The table lists the formation energy and minimum optical phonon frequency of 13 crystals that contain platinum, all calculated with PBEsol in VASP.

| crystal | formation energy (eV/atom) | min. optical phonon at Γ (cm⁻¹) |
|---|---|---|
| PtSi (P2_13) | -0.54 | 53.95 |
| TiPt (Pmma) | -0.95 | 71.08 |
| TaPt3 (Cu3Au type) | -0.55 | 104.07 |
| MgTiPt2 (P4/mmm) | -0.90 | 78.71 |
| VPt3 (Cu3Au type) | -0.45 | 114.26 |
| ZrPtSi (Pnma) | -1.24 | 79.65 |
| Ni2Pt (P-3m1) | 0.01 | 96.04 |
| NiPt3 (Cu3Au type) | -0.06 | 123.46 |
| TiCuPt (half-Heusler) | -0.10 | 130.84 |
| AlIn3Pt2 (Cmmm) | -0.55 | 47.78 |
| Zr2CuPt (P4/mmm) | -0.55 | 75.23 |
| PdPtSi (I-4m2) | -0.72 | 175.44 |
| PtRu9 (P-6m2) | 0.00 | 51.52 |

At the top of the formation energy range stands Ni2Pt with 0.01 eV/atom. At the bottom stands ZrPtSi with -1.24 eV/atom. We find no clear link between the formation energy and the minimum optical phonon frequency for this set of crystals. The mean formation energy is -0.83 eV/atom for the 3 crystals that contain silicon and -0.41 eV/atom for the remaining ones.